### Computed volume per atom and band gap for crystals of space group Pm-3m that contain fluorine

For 12 crystals of space group Pm-3m that contain fluorine I ran r2SCAN calculations in the unnamed code to get the volume per atom and band gap. The values are in the table. The mean atomic mass is not a result of the calculations. It follows from the formula.

| crystal | mean atomic mass (u) | volume per atom (Å³) | band gap (eV) |
|---|---|---|---|
| CaPb3F8 | 68 | 16.3 | 4.820 |
| Cs3KF4 | 64 | 25.6 | 5.882 |
| CsRb3F4 | 58 | 23.7 | 5.911 |
| CaCd3F8 | 44 | 13.1 | 4.362 |
| CsK3F4 | 41 | 21.5 | 5.760 |
| Ca3PbF8 | 40 | 14.4 | 5.500 |
| CaZn3F8 | 32 | 11.1 | 4.621 |
| Ca3CdF8 | 32 | 13.3 | 5.889 |
| Ca3ZnF8 | 28 | 12.6 | 5.882 |
| Li4Cl3F | 19 | 14.9 | 6.628 |
| Li4ClF3 | 15 | 10.6 | 8.469 |
| NaLi3F4 | 15 | 9.3 | 8.947 |

Cs3KF4 has the largest volume per atom in the table (25.6 Å³), and NaLi3F4 has the smallest volume per atom (9.3 Å³). As a rough rule, a larger volume per atom comes with a higher mean atomic mass in these crystals. I note Li4Cl3F as an exception. Against CaCd3F8, it has the larger volume per atom (14.9 Å³ against 13.1 Å³), while its mean atomic mass is lower (19 u against 44 u). I split the table: the 3 crystals that contain caesium average 23.6 Å³ in volume per atom, the remaining ones 12.8 Å³.